### Formation energy, density of states near the Fermi level, density and mean nearest-neighbour distance of crystals of space group P3m1

For 10 crystals of space group P3m1, the formation energy, density of states near the Fermi level, density and mean nearest-neighbour distance were calculated with rev-vdW-DF2, using VASP, and the results are collected in the following table. Calculations of this kind do not show whether all of these crystals can be made, and some of them exist only on paper.

| crystal | formation energy (eV/atom) | DOS within 0.2 eV of the Fermi level (states/eV per atom) | density (g/cm³) | mean nearest-neighbour distance (Å) |
|---|---|---|---|---|
| ZrNbVS6 | −1.25 | 0.449 | 4.06 | 2.472 |
| SiSn3C2 | 0.47 | 0.320 | 5.93 | 2.184 |
| HfMoTe3S | −0.67 | 0.348 | 7.47 | 2.698 |
| ScGe2BiO5 | −1.69 | 0.243 | 6.09 | 2.083 |
| TiPbSe2S2 | −0.62 | 0.317 | 5.68 | 2.615 |
| Ga2BSbN2 | −0.06 | 0.148 | 5.90 | 1.944 |
| ZrTiVS6 | −1.35 | 0.253 | 3.65 | 2.454 |
| TaSn2Se4S2 | −0.52 | 0.297 | 6.18 | 2.633 |
| Sn2Te3Se | −0.08 | 0.567 | 6.33 | 2.979 |
| ZnGeSe | −0.08 | 0.336 | 5.99 | 2.687 |

In this table, the density and the formation energy show no clear relation. SiSn3C2 shows the highest formation energy in the table (0.47 eV/atom), while the lowest belongs to ScGe2BiO5 (−1.69 eV/atom). Averaged over the 3 crystals that contain tin, the formation energy is −0.04 eV/atom. For the remaining crystals the mean is −0.82 eV/atom.